## A table of substitution energy and density of states near the Fermi level for zirconium-doped crystals

The table below collects the substitution energy and density of states near the Fermi level for 16 zirconium-doped crystals, computed with PBEsol in GPAW 26.7.0.

```
crystal,crystal structure,defect,substitution energy (eV),DOS within 0.4 eV of the Fermi level (states/eV per atom)
LaAgPb5,P4/mmm,"Zr-doped, cell of 28 atoms",2.380,0.56
LaAu,Cmcm,"Zr-doped, cell of 24 atoms",1.044,0.84
ScTaC2,R-3m,"Zr-doped, cell of 28 atoms",0.408,0.18
TiWSi4,F222,"Zr-doped, cell of 36 atoms",0.362,0.34
Ti2WSi6,C222,"Zr-doped, cell of 36 atoms",0.343,0.30
TiAlCoAg,P4mm,"Zr-doped, −3.6% biaxial strain in the (001) plane, cell of 32 atoms",0.233,0.75
Ti3VSi4,Pmmm,"Zr-doped, cell of 32 atoms",0.213,0.64
TiSi,Cmmm,"Zr-doped, cell of 32 atoms",0.128,0.59
HfMo2,cubic Laves,"Zr-doped, cell of 24 atoms",0.079,0.58
Ti3PtSi4,Pm,"Zr-doped, cell of 32 atoms",-0.056,0.60
NbMo3N4,P-6m2,"Zr-doped, cell of 32 atoms",-0.210,0.35
Ta2NbWC4,P3m1,"Zr-doped, cell of 32 atoms",-0.269,0.24
Nb2PC,P6_3/mmc,"Zr-doped, cell of 32 atoms",-0.690,0.32
TaNbC2,Cm,"Zr-doped, cell of 24 atoms",-0.722,0.33
NbAlNi2,Heusler,"Zr-doped, cell of 32 atoms",-0.736,0.70
TaN,P-62m,"Zr-doped, cell of 36 atoms",-0.952,0.09
```

As for density of states near the Fermi level and substitution energy, I can't see a clear link between them in these numbers. Of all the crystals here, Zr-doped LaAu gives the highest density of states near the Fermi level, 0.84 states/eV per atom, and Zr-doped TaN the lowest density of states near the Fermi level, 0.09 states/eV per atom. Split the table into the 4 crystals that contain tantalum and the others, and the mean density of states near the Fermi level is 0.21 states/eV per atom for the first group and 0.55 states/eV per atom for the second.

The defects are neutral, and their energies are for atoms exchanged with the pure elements.